Here we collect 8 crystals of the Cu3Au type that contain titanium and their shear modulus, bulk modulus, Poisson's ratio and lattice parameter a. Every value was calculated with PET-OMAD-S, using UPET 0.3.1.

| crystal | shear modulus (GPa) | bulk modulus (GPa) | Poisson's ratio | a (Å) |
|---|---|---|---|---|
| Hf3Ti | 21.38 | 92.25 | 0.3924 | 4.3333 |
| Ti3Hg | 35.18 | 120.02 | 0.3665 | 4.0752 |
| Ti3Al | 44.87 | 103.67 | 0.3109 | 4.0085 |
| TiPd3 | 96.68 | 188.62 | 0.2811 | 3.8670 |
| TiZn3 | 49.04 | 92.47 | 0.2747 | 3.8538 |
| TiRh3 | 130.93 | 233.40 | 0.2637 | 3.7970 |
| TiAl3 | 58.82 | 97.74 | 0.2494 | 3.9489 |
| TiIr3 | 182.43 | 295.43 | 0.2440 | 3.8310 |

There is a rough trend that the lattice parameter a is smaller where the shear modulus is higher. TiPd3 and TiZn3 do not follow this. The shear modulus of TiPd3 is higher (96.68 GPa versus 49.04 GPa), but its lattice parameter a of 3.8670 Å is larger than the 3.8538 Å of TiZn3. Of all crystals in the table, Hf3Ti has the largest lattice parameter a (4.3333 Å) and TiRh3 the smallest lattice parameter a (3.7970 Å).